Results for crystals that contain yttrium: formation energy, band gap and effective hole mass

The following table holds calculated values of the formation energy, band gap and effective hole mass for 11 crystals that contain yttrium. The calculations were done with PBE in CP2K. Unlike the other columns, the mean atomic mass follows from the formula and not from the calculations.

<table>
<tr><th>crystal</th><th>structure</th><th>formation energy (eV/atom)</th><th>band gap (eV)</th><th>mean atomic mass (u)</th><th>hole mass (mₑ)</th></tr>
<tr><td>LaYSc2O6</td><td>P-3m1</td><td>-3.472</td><td>3.200</td><td>41.37</td><td>1.6</td></tr>
<tr><td>Y2HfTiO7</td><td>Cm</td><td>-3.449</td><td>4.265</td><td>46.92</td><td>1.6</td></tr>
<tr><td>La2YScO6</td><td>P3m1</td><td>-3.307</td><td>3.282</td><td>50.77</td><td>4.0</td></tr>
<tr><td>LuYTa2O8</td><td>C2</td><td>-3.295</td><td>4.022</td><td>62.81</td><td>1.9</td></tr>
<tr><td>YTaO4</td><td>I4_1/amd</td><td>-3.218</td><td>4.441</td><td>55.64</td><td>5.1</td></tr>
<tr><td>BaCaYPO6</td><td>F-43m</td><td>-2.742</td><td>4.332</td><td>39.33</td><td>1.4</td></tr>
<tr><td>YSc2AlN4</td><td>Cccm</td><td>-1.522</td><td>0.449</td><td>32.73</td><td>0.3</td></tr>
<tr><td>YSc3InN5</td><td>Cm</td><td>-1.444</td><td>0.761</td><td>40.86</td><td>0.5</td></tr>
<tr><td>YSc2InN4</td><td>P2/m</td><td>-1.320</td><td>0.804</td><td>43.71</td><td>0.4</td></tr>
<tr><td>YSc4Ga2InN8</td><td>C222</td><td>-1.086</td><td>1.170</td><td>39.69</td><td>0.3</td></tr>
<tr><td>YGa2InN4</td><td>P2/m</td><td>-0.314</td><td>0.449</td><td>49.90</td><td>0.7</td></tr>
</table>

The mean band gap is 3.924 eV among the 6 crystals that contain oxygen and 0.727 eV among the others. A tendency can be seen for the band gap to be larger where the effective hole mass is larger. This does not hold for YGa2InN4 and YSc4Ga2InN8. The effective hole mass of YGa2InN4 is larger (0.7 mₑ against 0.3 mₑ), but its band gap is smaller, at 0.449 eV against 1.170 eV. Another case of this kind is given by La2YScO6 and BaCaYPO6. The effective hole mass of La2YScO6 is larger, at 4.0 mₑ against 1.4 mₑ, but the band gap of La2YScO6 is smaller, with 3.282 eV compared with 4.332 eV for BaCaYPO6. The band gaps given here were obtained with PBE, which usually gives smaller values than measurement. These results say nothing about whether each crystal can be made, and some of the crystals exist only on paper.